# Computed mean nearest-neighbour distance and formation energy of crystals that contain lithium

For 17 crystals that contain lithium, I calculated the mean nearest-neighbour distance and formation energy with PET-OMat-S in UPET 0.3.1, and the results are in the table below. The average atomic mass column needs no calculation beyond the formula itself.

| crystal | structure | mean nearest-neighbour distance (Å) | formation energy (eV/atom) | mean atomic mass (u) |
|---|---|---|---|---|
| NaLiC2 | C2/c | 1.82 | 0.076 | 13.49 |
| LiAu5 | F-43m | 2.90 | -0.168 | 165.30 |
| Li2Pd7Pt7 | C2 | 2.74 | -0.234 | 132.77 |
| Li4InH4 | I4/m | 1.98 | -0.237 | 16.29 |
| LiZnAuSn | F-43m | 2.87 | -0.249 | 97.00 |
| Li2LaIn | Heusler | 3.08 | -0.321 | 66.90 |
| LiZnN | half-Heusler | 2.13 | -0.324 | 28.78 |
| LiNiSe2S2 | P2/m | 2.30 | -0.415 | 47.95 |
| Li3FeN2 | Ibam | 2.02 | -0.451 | 17.45 |
| LiMgPdSn | P4_222 | 2.80 | -0.522 | 64.09 |
| LiCo6P4 | P-6m2 | 2.26 | -0.664 | 44.04 |
| CsLiMoS4 | F-43m | 2.52 | -0.838 | 52.01 |
| LiVSeS | Cm | 2.48 | -0.983 | 42.23 |
| Cs2LiSbI6 | Amm2 | 3.15 | -1.098 | 115.59 |
| Li3VS4 | P-43m | 2.28 | -1.125 | 25.00 |
| Li2CuCl3 | P-3m1 | 2.56 | -1.417 | 30.63 |
| Cs2Li2Br3Cl | P4mm | 2.80 | -1.851 | 69.36 |

Cs2LiSbI6 has the largest mean nearest-neighbour distance in the table, at 3.15 Å, and NaLiC2 the smallest, at 1.82 Å. Crystals with a higher mean atomic mass mostly have a larger mean nearest-neighbour distance as well, though not in every case.

Li2Pd7Pt7 and Li2LaIn go the other way. The mean atomic mass is 132.77 u for Li2Pd7Pt7 and 66.90 u for Li2LaIn, so higher for Li2Pd7Pt7, but the mean nearest-neighbour distance of Li2Pd7Pt7 is smaller, 2.74 Å against 3.08 Å. Likewise, LiNiSe2S2 has a higher mean atomic mass than Li2CuCl3, 47.95 u against 30.63 u, but a smaller mean nearest-neighbour distance, 2.30 Å against 2.56 Å.

Calculations of this kind don't show whether all of these crystals can actually be made, and some of them exist only on paper.